Computed work function, mean nearest-neighbour distance and surface energy for films with (001) faces

This table holds calculated work function, mean nearest-neighbour distance and surface energy for 8 films with (001) faces, obtained with r2SCAN in the unnamed code.

```json
[
  {"crystal": "ThSb(001)", "crystal structure": "rock salt", "film": "9.4 Å", "work function (eV)": 3.2, "mean nearest-neighbour distance (Å)": 3.1032, "surface energy (J/m²)": 0.665},
  {"crystal": "BaPt4Si4(001)", "crystal structure": "I4/m", "film": "4.6 Å", "work function (eV)": 4.9, "mean nearest-neighbour distance (Å)": 2.4946, "surface energy (J/m²)": 1.070},
  {"crystal": "Ta4N5(001)", "crystal structure": "I4/m", "film": "8.5 Å", "work function (eV)": 3.0, "mean nearest-neighbour distance (Å)": 2.0630, "surface energy (J/m²)": 1.688},
  {"crystal": "V4Pd5(001)", "crystal structure": "I4/mmm", "film": "5.5 Å", "work function (eV)": 4.4, "mean nearest-neighbour distance (Å)": 2.5583, "surface energy (J/m²)": 2.001},
  {"crystal": "NbNi4P2(001)", "crystal structure": "P4_2/mnm", "film": "5.3 Å", "work function (eV)": 4.7, "mean nearest-neighbour distance (Å)": 2.2604, "surface energy (J/m²)": 2.168},
  {"crystal": "Ir(001)", "crystal structure": "fcc", "film": "7.7 Å", "work function (eV)": 5.7, "mean nearest-neighbour distance (Å)": 2.6445, "surface energy (J/m²)": 3.180},
  {"crystal": "WMoC(001)", "crystal structure": "P2_12_12", "film": "18.1 Å", "work function (eV)": 4.3, "mean nearest-neighbour distance (Å)": 2.0861, "surface energy (J/m²)": 3.340},
  {"crystal": "W(001)", "crystal structure": "bcc", "film": "8.0 Å", "work function (eV)": 4.1, "mean nearest-neighbour distance (Å)": 2.6675, "surface energy (J/m²)": 4.430}
]
```

The smallest work function in the table belonged to Ta4N5(001) (3.0 eV), the largest to Ir(001) (5.7 eV). The values showed no evident connection between surface energy and work function.